### A table of sulfur-doped crystals with their change in volume per atom and distance to the site's neighbours

The table lists 9 sulfur-doped crystals with their change in volume per atom and distance to the site's neighbours, calculated with CHGNet 0.3.0 in the chgnet package.

<table>
<tr><th>crystal</th><th>crystal structure</th><th>defect</th><th>change in volume (%)</th><th>mean distance to neighbours (Å)</th></tr>
<tr><td>Al2Ga2InAs5</td><td>R3m</td><td>S-doped, cell of 40 atoms</td><td>-1.08</td><td>2.4140</td></tr>
<tr><td>GaInAs2</td><td>P3m1</td><td>S-doped, cell of 36 atoms</td><td>-0.39</td><td>2.5983</td></tr>
<tr><td>NaCrO2</td><td>R-3m</td><td>S-doped, cell of 28 atoms</td><td>5.76</td><td>2.2997</td></tr>
<tr><td>CaTiO3</td><td>Pnma</td><td>S-doped, cell of 40 atoms</td><td>4.85</td><td>2.3211</td></tr>
<tr><td>Al3As2P</td><td>P3m1</td><td>S-doped, cell of 24 atoms</td><td>0.02</td><td>2.4400</td></tr>
<tr><td>GaN</td><td>wurtzite</td><td>S-doped, cell of 36 atoms</td><td>3.27</td><td>2.3324</td></tr>
<tr><td>SiGeN2O</td><td>Cm</td><td>S-doped, cell of 30 atoms</td><td>2.38</td><td>2.2782</td></tr>
<tr><td>AlGa2As3</td><td>Cmc2_1</td><td>S-doped, cell of 24 atoms</td><td>-1.14</td><td>2.4617</td></tr>
<tr><td>Al3InSb2As2</td><td>C2</td><td>S-doped, cell of 32 atoms</td><td>-1.77</td><td>2.5422</td></tr>
</table>

Comparing any two crystals, the one with the larger change in volume per atom usually has the smaller distance to the site's neighbours. The tendency does not hold for S-doped GaInAs2 and S-doped AlGa2As3. Although S-doped GaInAs2 has the larger change in volume per atom, -0.39 % compared with -1.14 %, its distance to the site's neighbours of 2.5983 Å is larger than the 2.4617 Å of S-doped AlGa2As3.

S-doped CaTiO3 and S-doped SiGeN2O form a further exception: S-doped CaTiO3 has the larger change in volume per atom (4.85 % against 2.38 %), yet its distance to the site's neighbours of 2.3211 Å is larger than the 2.2782 Å of S-doped SiGeN2O. Of all entries, S-doped GaInAs2 has the largest distance to the site's neighbours (2.5983 Å) and S-doped SiGeN2O has the smallest (2.2782 Å).